### Crystals of space group P6_3/mmc: Poisson's ratio and band gap

Calculations with PBE in CP2K 2026.2 provide the Poisson's ratio and band gap of 9 crystals of space group P6_3/mmc, which are given in the table below.

```json
[
  {"crystal": "HfC", "Poisson's ratio": 0.3218, "band gap (eV)": 0.0},
  {"crystal": "Sn", "Poisson's ratio": 0.2454, "band gap (eV)": 0.0},
  {"crystal": "YP", "Poisson's ratio": 0.3619, "band gap (eV)": 0.0},
  {"crystal": "Ge", "Poisson's ratio": 0.2137, "band gap (eV)": 0.0},
  {"crystal": "LaMoGe3", "Poisson's ratio": 0.2417, "band gap (eV)": 0.0},
  {"crystal": "ScN", "Poisson's ratio": 0.3101, "band gap (eV)": 0.4},
  {"crystal": "YN", "Poisson's ratio": 0.3228, "band gap (eV)": 0.7},
  {"crystal": "Hf2SN2", "Poisson's ratio": 0.3065, "band gap (eV)": 0.9},
  {"crystal": "LaLuO3", "Poisson's ratio": 0.3034, "band gap (eV)": 3.2}
]
```

The Poisson's ratio does not follow the band gap in any evident way here. The highest Poisson's ratio is found for YP and the lowest for Ge.